The table lists density and lattice parameter a for 7 crystals with the half-Heusler structure, calculated with PW91 in SIESTA 5.4.2. The mean atomic mass is taken from the formula, not computed.

```
crystal  density (g/cm³)  mean atomic mass (u)   a (Å)
ZnNiSb              7.66                 81.94  5.9724
TiNiSb              7.14                 76.11  5.9653
PtMoSi             10.13                106.37  5.9375
HfNiSi              9.06                 88.42  5.7936
CoMoSi              7.09                 60.99  5.5538
MnNiSb              7.50                 78.46  5.9305
NaLiS               1.70                 20.66  6.2376
```

The table shows no clear relation between mean atomic mass and lattice parameter a.